# Crystals of space group Pm-3n and their calculated lattice parameter a and Young's modulus

The following table holds calculated values. It gives the lattice parameter a and Young's modulus for 11 crystals of space group Pm-3n. The calculations used PET-OMAD-S in UPET 0.3.1.

| crystal | a (Å) | Young's modulus (GPa) |
|---|---|---|
| Zr3Al | 5.4778 | 101.6 |
| Mo3Si | 4.8599 | 346.5 |
| W | 5.0336 | 349.4 |
| Cr3Sn | 4.7294 | 259.4 |
| Zr3Sn | 5.5596 | 87.7 |
| Nb3Rh | 5.1102 | 193.3 |
| MgO | 5.5952 | 84.5 |
| W3Si | 4.9020 | 333.1 |
| Cr3Si | 4.4654 | 387.1 |
| Nb3Au | 5.1745 | 150.0 |
| Ti3Hg | 5.1175 | 183.4 |

The largest lattice parameter a belongs to MgO. The smallest lattice parameter a belongs to Cr3Si. Crystals with a higher Young's modulus mostly have a smaller lattice parameter a. W and Cr3Sn go against this tendency. The Young's modulus of W is higher, at 349.4 GPa against 259.4 GPa. Yet its lattice parameter a is larger, at 5.0336 Å against 4.7294 Å.